# Distance to the site's neighbours, density of states near the Fermi level and change in volume per atom in zinc-doped crystals

The table holds calculated distance to the site's neighbours, density of states near the Fermi level and change in volume per atom. It covers 16 zinc-doped crystals. The calculations used PBEsol in the unnamed plane-wave code.

| crystal | crystal structure | defect | mean distance to neighbours (Å) | DOS within 0.4 eV of the Fermi level (states/eV per atom) | change in volume (%) |
|---|---|---|---|---|---|
| Ni8Si3Ge | Pm | Zn-doped, cell of 24 atoms | 2.575 | 0.4 | 1.60 |
| NiSi | Pmmn | Zn-doped, cell of 32 atoms | 2.525 | 0.3 | 1.51 |
| SrCuAs | P6_3/mmc | Zn-doped, cell of 24 atoms | 2.458 | 0.3 | 1.01 |
| LaFeSi | P4/nmm | Zn-doped, cell of 24 atoms | 2.447 | 0.8 | 0.72 |
| Fe4CoNi2Pt | P4/mmm | Zn-doped, cell of 32 atoms | 2.606 | 0.9 | 0.68 |
| ThAl4C4 | I4/m | Zn-doped, cell of 27 atoms | 2.109 | 0.3 | 0.32 |
| Pt2Si | I4/mmm | Zn-doped, cell of 24 atoms | 2.688 | 0.3 | 0.25 |
| ZrPtSi2 | Pmn2_1 | Zn-doped, cell of 32 atoms | 2.636 | 0.3 | 0.03 |
| La2GaIn | P4/mmm | Zn-doped, cell of 32 atoms | 3.227 | 0.7 | −0.06 |
| TaAl5Rh4 | P4/mmm | Zn-doped, cell of 40 atoms | 2.580 | 0.3 | −0.06 |
| HfGaNi | P-62m | Zn-doped, cell of 27 atoms | 2.520 | 0.4 | −0.14 |
| Ti2SiGe | Pmmm | Zn-doped, cell of 32 atoms | 2.762 | 0.6 | −0.24 |
| TiTaAl2 | P4/mmm | Zn-doped, cell of 32 atoms | 2.822 | 0.6 | −0.32 |
| W | bcc | Zn-doped, cell of 32 atoms | 2.750 | 0.4 | −0.35 |
| Nb4Al3 | P6/mmm | Zn-doped, cell of 28 atoms | 2.788 | 0.8 | −0.39 |
| LiMg7 | P-6m2 | Zn-doped, +0.5% biaxial strain in the (0001) plane, cell of 24 atoms | 3.098 | 0.4 | −1.20 |

As a rule, the distance to the site's neighbours is smaller where the change in volume per atom is larger. The rule is not strict. An exception: Zn-doped Ni8Si3Ge has a larger change in volume per atom than Zn-doped ThAl4C4 (1.60 % against 0.32 %). Its distance to the site's neighbours is larger all the same (2.575 Å against 2.109 Å). For the 4 crystals that contain nickel, the change in volume per atom averages 0.91 %. The remaining crystals average −0.02 %.